# Computed mean nearest-neighbour distance, formation energy and density of some crystals of three elements

Here we compare 6 crystals of three elements by their mean nearest-neighbour distance, formation energy and density. The values are not measured but calculated, with PBE in CP2K. The mean atomic mass follows from the formula of each crystal and is not among the calculated results.

| crystal | mean atomic mass (u) | mean nearest-neighbour distance (Å) | formation energy (eV/atom) | density (g/cm³) |
|---|---|---|---|---|
| Zr3Ge4Sn (P-43m) | 85.4 | 2.6839 | 0.294 | 4.730 |
| SnPbSe2 (R-3m) | 121.0 | 3.0623 | −0.508 | 6.900 |
| Na2MoSe4 (P-62m) | 65.4 | 2.6728 | −0.555 | 4.532 |
| NbMo3N4 (P-6m2) | 54.6 | 2.1957 | −0.587 | 8.732 |
| NbMo3N4 (P-3m1) | 54.6 | 2.1952 | −0.588 | 8.733 |
| Hf3Ge3N8 (R-3m) | 61.8 | 2.0013 | −0.771 | 8.574 |

The highest formation energy in the table belongs to Zr3Ge4Sn, at 0.294 eV/atom, and the lowest to Hf3Ge3N8, at −0.771 eV/atom. Crystals with a higher formation energy mostly have a larger mean nearest-neighbour distance as well. Not every pair fits, however. For Zr3Ge4Sn and SnPbSe2 the formation energy is 0.294 eV/atom and −0.508 eV/atom, and the mean nearest-neighbour distance is 2.6839 Å and 3.0623 Å, so the higher formation energy here goes with the smaller mean nearest-neighbour distance. Among the crystals listed, 3 contain nitrogen. Their formation energy averages −0.649 eV/atom, compared with −0.256 eV/atom for the others. Volumes calculated with PBE tend to be slightly larger than measured ones, which makes the densities slightly too low.